We calculate the maximum atomic spin moment and density of states near the Fermi level of 8 point defects in crystals that contain chromium with PBEsol in VASP, and the table below gives the results.

```
crystal,crystal structure,defect,max. spin moment of an atom (μB),DOS within 0.4 eV of the Fermi level (states/eV per atom)
TaNbCr4,F-43m,"Mn-doped, cell of 24 atoms",2.93,0.99
ThCr2Si2,I4/mmm,"Th interstitial, cell of 26 atoms",0.00,0.89
CrIr3,Cu3Au type,"Ru-doped, cell of 32 atoms",1.60,0.78
CrCoSi2,P2_1,6.25% Sn,0.50,0.76
Cr2CuS4,spinel,"Co-doped, cell of 28 atoms",2.63,0.41
TaCr3Ag2S8,R-3m,"Ag-on-S antisite (next to 1 Ag and 3 Cr), cell of 28 atoms",2.85,0.28
Cr4InCuSe8,F-43m,"As-doped, cell of 28 atoms",2.92,0.22
Cr2GaAuO4,C2/m,"25% Rh, −1% biaxial strain in the (001) plane",2.70,0.21
```

- The Th interstitial in ThCr2Si2 gives the smallest maximum atomic spin moment we find in this table, 0.00 μB, while Mn-doped TaNbCr4 gives the largest maximum atomic spin moment, 2.93 μB.
- In this table, maximum atomic spin moment and density of states near the Fermi level show no clear relation.
- The maximum atomic spin moment of Mn-doped TaNbCr4 is 2.93 μB and that of As-doped Cr4InCuSe8 is 2.92 μB, almost the same, yet the density of states near the Fermi level differs clearly, 0.99 states/eV per atom against 0.22 states/eV per atom.